## Calculated volume per atom and density of crystals that contain silver

For 10 crystals that contain silver, the table gives volume per atom and density as calculated with MACE-MPA-0 in MACE 0.3.16. The mean atomic mass needs no calculation of the crystal, since the formula fixes it.

| crystal | volume per atom (Å³) | mean atomic mass (u) | density (g/cm³) |
|---|---|---|---|
| LiAgH3 (R3c) | 9.6 | 24 | 4.062 |
| VAg3O4 (C2/c) | 15.7 | 55 | 5.785 |
| LiMg2Ag3 (P-3m1) | 17.9 | 63 | 5.868 |
| AgNbO3 (cubic perovskite) | 13.1 | 50 | 6.304 |
| Ag3NO4 (P-43n) | 12.9 | 50 | 6.437 |
| CuAg7O4 (R-3m) | 17.9 | 74 | 6.806 |
| TlAgSe2 (I-4m2) | 25.9 | 118 | 7.538 |
| ZrAgGe (I4/mmm) | 18.7 | 91 | 8.049 |
| Ag3Pd3Sn2 (R3m) | 17.8 | 110 | 10.284 |
| AlAgPtRu2 (I4mm) | 14.8 | 106 | 11.924 |

In most cases, the mean atomic mass is higher where the volume per atom is larger. Compare LiMg2Ag3 with AlAgPtRu2: LiMg2Ag3 has the larger volume per atom, 17.9 Å³ against 14.8 Å³, and still its mean atomic mass (63 u) is lower than that of AlAgPtRu2 (106 u). A clear contrast appears between LiMg2Ag3 and Ag3Pd3Sn2: nearly equal in volume per atom (17.9 Å³, 17.8 Å³), they differ in mean atomic mass (63 u, 110 u).